### Computed isotopically pure lattice thermal conductivity at 300 K and elastic constant C12 across crystals that contain gallium

Here we present isotopically pure lattice thermal conductivity at 300 K and elastic constant C12 for 16 crystals that contain gallium, all calculated with PET-MAD-S 1.6 in UPET 0.3.1.

```
crystal             lattice thermal conductivity at 300 K, single isotopes (W/(m K))  C12 (GPa)
GaIn2SbAs2 (I-4m2)                                                              9.77      24.28
Al2GaAs2P (I-4m2)                                                              36.04      24.41
GaIn5Sb6 (P3m1)                                                                 9.71      32.01
Al2GaIn2Sb5 (R3m)                                                              13.86      30.11
GaIn6P7 (R3m)                                                                  38.26      44.26
Ga2InSb2As (I-4m2)                                                             11.07      20.45
ScGaN2 (P3m1)                                                                  50.37     111.56
GaInSbAs (P3m1)                                                                 9.89      36.77
GaB2P3 (I-4m2)                                                                 99.78      44.25
Al3GaInSb5 (R3m)                                                               17.55      31.33
LiGaSe2 (I-42d)                                                                 9.79      25.19
Ga5SbAsP3 (R3m)                                                                21.77      39.67
GaAlP2 (R3m)                                                                   53.49      47.21
GaBP2 (P-4m2)                                                                 103.50      36.36
Al4GaP5 (I-4)                                                                  40.68      47.21
AlGa4As2P3 (R3m)                                                               29.19      42.24
```

The elastic constant C12 and the isotopically pure lattice thermal conductivity at 300 K broadly rise together: where the elastic constant C12 is higher, the isotopically pure lattice thermal conductivity at 300 K is mostly higher. Compare GaInSbAs and Al2GaAs2P: the elastic constant C12 is higher for GaInSbAs (36.77 GPa against 24.41 GPa), while the isotopically pure lattice thermal conductivity at 300 K of GaInSbAs is lower (9.89 W/(m K) against 36.04 W/(m K)).

The elastic constant C12 hardly separates GaIn6P7 (44.26 GPa) from GaB2P3 (44.25 GPa), whereas the isotopically pure lattice thermal conductivity at 300 K does (38.26 W/(m K) versus 99.78 W/(m K)). The elastic constant C12 is highest for ScGaN2 (111.56 GPa) and lowest for Ga2InSb2As (20.45 GPa).